The table below lists density, formation energy and volume per atom for 15 crystals that contain germanium, calculated with PBE in Quantum ESPRESSO.

| crystal | structure | density (g/cm³) | formation energy (eV/atom) | volume per atom (Å³) |
|---|---|---|---|---|
| Si2GeC | P6_3mc | 3.777 | 0.3639 | 15.48 |
| Si3Ge2 | R3m | 3.521 | 0.0232 | 21.65 |
| Si3Ge | Cmcm | 3.074 | 0.0168 | 21.18 |
| LiMg2Ge | F-43m | 2.788 | −0.1257 | 19.09 |
| FeCo2Ge | Heusler | 8.650 | −0.1717 | 11.82 |
| Ni2Pd2Si3Ge | Pm | 7.193 | −0.4544 | 14.06 |
| TiSiGe | Fdd2 | 5.437 | −0.4631 | 15.13 |
| ZrSiGe | Fdd2 | 6.091 | −0.5400 | 17.44 |
| Si5GeN8 | R-3m | 4.414 | −0.7393 | 8.74 |
| GeSnO4 | P2_1 | 4.161 | −1.4512 | 16.98 |
| Cd2SiGeO6 | R3 | 6.191 | −1.6760 | 11.31 |
| Si3Ge2O10 | C2 | 1.967 | −2.2889 | 21.92 |
| Lu2Ge2O7 | Fd-3m | 8.428 | −2.6233 | 10.88 |
| Ca2TiGeO6 | R3 | 4.037 | −2.6613 | 12.20 |
| La2SiGeO7 | Cm | 4.755 | −2.8389 | 15.57 |

The largest volume per atom in the table belongs to Si3Ge2O10 (21.92 Å³), the smallest to Si5GeN8 (8.74 Å³). On the whole, the density falls as the volume per atom rises: where the volume per atom is larger, the density is mostly lower. The tendency does not hold for Ni2Pd2Si3Ge and Si5GeN8. Although Ni2Pd2Si3Ge has the larger volume per atom, 14.06 Å³ compared with 8.74 Å³, its density of 7.193 g/cm³ is higher than the 4.414 g/cm³ of Si5GeN8. Although the atoms of Ni2Pd2Si3Ge take up more room than those of Si5GeN8, Ni2Pd2Si3Ge has the higher density. This comes entirely from the mean atomic mass, which is 60.89 u for Ni2Pd2Si3Ge and 23.22 u for Si5GeN8. Density is that mass divided by the volume per atom, so the heavier atoms more than make up for the extra volume.